**Maximum shift of a host atom, maximum atomic spin moment, maximum gap near the Fermi level and defect formation energy of scandium vacancies in crystals that contain oxygen: calculated values**

The following table holds the maximum shift of a host atom, maximum atomic spin moment, maximum gap near the Fermi level and defect formation energy of 8 scandium vacancies in crystals that contain oxygen. The values come from calculations in VASP with r2SCAN.

| crystal | crystal structure | defect | max. shift of a host atom (Å) | max. spin moment of an atom (μB) | max. gap near the Fermi level (eV) | defect formation energy (eV) |
|---|---|---|---|---|---|---|
| ScAl2BiO6 | R3 | Sc vacancy, cell of 39 atoms | 0.3 | 0.2 | 3.2 | 11.35 |
| Sc2SO2 | P6_3/mmc | Sc vacancy, cell of 29 atoms | 0.2 | 0.1 | 2.4 | 11.84 |
| LaScAl2O6 | Imm2 | Sc vacancy, cell of 39 atoms | 0.3 | 0.5 | 3.9 | 12.49 |
| Y2ScAlO6 | R-3 | Sc vacancy, cell of 39 atoms | 0.4 | 0.3 | 4.6 | 13.78 |
| ScInO3 | R3m | Sc vacancy, cell of 34 atoms | 0.1 | 0.7 | 1.6 | 13.95 |
| Sc2CdO4 | spinel | Sc vacancy, cell of 27 atoms | 0.3 | 0.5 | 2.6 | 14.18 |
| MgScGaO4 | R3m | Sc vacancy, cell of 27 atoms | 0.4 | 0.6 | 2.6 | 14.26 |
| Sc2Si2O7 | C2/m | Sc vacancy, cell of 32 atoms | 0.7 | 0.6 | 4.3 | 15.14 |

- Crystals with a larger maximum gap near the Fermi level tend to have a larger maximum shift of a host atom.
- The Sc vacancy in LaScAl2O6 and the Sc vacancy in MgScGaO4 depart from this tendency. The maximum gap near the Fermi level of the Sc vacancy in LaScAl2O6 is larger (3.9 eV against 2.6 eV), but its maximum shift of a host atom is smaller (0.3 Å against 0.4 Å).
- Of all entries, the Sc vacancy in Sc2Si2O7 has the largest maximum shift of a host atom (0.7 Å) and the Sc vacancy in ScInO3 the smallest maximum shift of a host atom (0.1 Å).

Defect energies are given for neutral defects, with atoms exchanged with the pure elements.